Here 9 crystals that contain mercury are listed with shear modulus and volume per atom. These values were calculated in SIESTA with LDA. The mean atomic mass is taken from the formula, not from the calculations.

| crystal | shear modulus (GPa) | volume per atom (Å³) | mean atomic mass (u) |
|---|---|---|---|
| MgCdHgS3 (P3m1) | 16 | 23.726 | 72 |
| Hg3Te2Se (I-4m2) | 14 | 31.877 | 156 |
| CdHgSeS (P3m1) | 12 | 26.158 | 106 |
| HgS (wurtzite) | 17 | 24.230 | 116 |
| MgCdHgSe3 (P3m1) | 13 | 27.180 | 96 |
| Cd2HgSeS2 (P3m1) | 14 | 25.354 | 95 |
| Mg2HgAsP (P3m1) | 26 | 20.163 | 71 |
| MgCdHgTe3 (P3m1) | 13 | 33.248 | 120 |
| Hg6TeS5 (P31m) | 12 | 26.192 | 124 |

Where the shear modulus is higher, the volume per atom is usually smaller. Compare Hg3Te2Se with CdHgSeS. The shear modulus of Hg3Te2Se is higher: 14 GPa against 12 GPa. The volume per atom of Hg3Te2Se is larger: 31.877 Å³ against 26.158 Å³. These results say nothing about whether each crystal can be synthesized. Some of the crystals exist only on paper.